This section collects minimum direct gap and surface energy for 9 films that contain strontium. All values are my own PBE results from Quantum ESPRESSO 7.5.

| crystal | crystal structure | film | minimum direct gap (eV) | surface energy (J/m²) |
|---|---|---|---|---|
| Sr2MgB2O6(100) | C2/m | 8.0 Å | 3.17 | 0.84 |
| SrMgF4(010) | Cmc2_1 | 7.4 Å | 6.33 | 0.35 |
| SrO(001) | rock salt | 13.0 Å | 2.44 | 0.51 |
| BaSrH4(101) | P4/mmm | 10.6 Å | 1.72 | 0.26 |
| SrI2(100) | Pnma | 6.3 Å | 3.99 | 0.06 |
| BaSrO2(11-20) | R-3m | 7.6 Å | 1.74 | 0.77 |
| SrSb2O6(11-20) | P-31m | 5.4 Å | 2.28 | 0.93 |
| Sr2HfO4(010) | Pbam | 5.2 Å | 2.78 | 1.12 |
| BaSrCl2F2(110) | Imma | 6.5 Å | 5.00 | 0.40 |

The surface energy and the minimum direct gap do not follow each other in any clear way here. Of all entries, SrMgF4(010) shows the largest minimum direct gap (6.33 eV) and BaSrH4(101) the smallest (1.72 eV). Among the 5 entries that contain oxygen, the minimum direct gap averages 2.48 eV. The remaining crystals average 4.26 eV.